## Formation energy and net spin moment per atom in a set of crystals that contain platinum

Listed below are 15 crystals that contain platinum together with their formation energy and net spin moment per atom, each obtained from a PBE calculation in VASP.

\begin{tabular}{lrrr}
\hline
crystal & structure & formation energy (eV/atom) & net moment per atom (μB) \\
\hline
BaNi2Pt2As6 & C2/c & -0.525 & 0.000 \\
NiCuPt & half-Heusler & 0.371 & 0.312 \\
Cr3Ga4Pt9 & P4/mmm & -0.415 & 0.242 \\
LaFePtSn2 & I-4m2 & -0.488 & 0.519 \\
Al2CoPt & P4/mmm & -0.759 & 0.193 \\
FeHgPt2 & P4/mmm & -0.092 & 0.904 \\
Fe2CoNi2Pt3 & R3m & -0.028 & 1.172 \\
Cs4CrPtF12 & R-3m & -2.479 & 0.111 \\
K4CrPtF12 & R-3m & -2.445 & 0.111 \\
Fe2Ni5Pt3 & P4/mmm & -0.031 & 0.917 \\
Mn3Pt2Si & I-42d & -0.291 & 0.000 \\
Cr2Pt3P2 & C2/c & -0.317 & 0.712 \\
MnCoPt & P3m1 & -0.024 & 1.790 \\
FeNi8Pt7 & Fmmm & -0.110 & 0.665 \\
Mn5Pt2Re & P4/mmm & -0.158 & 0.392 \\
\hline
\end{tabular}

The formation energy and the net spin moment per atom broadly rise together: entries whose formation energy is higher mostly have a net spin moment per atom that is larger too. An exception is NiCuPt compared with FeHgPt2: although the formation energy of NiCuPt is higher (0.371 eV/atom against −0.092 eV/atom), its net spin moment per atom is smaller (0.312 μB against 0.904 μB). If the table is divided according to whether the crystals contain cobalt, the 3 that do have a mean net spin moment per atom of 1.052 μB and the rest 0.407 μB.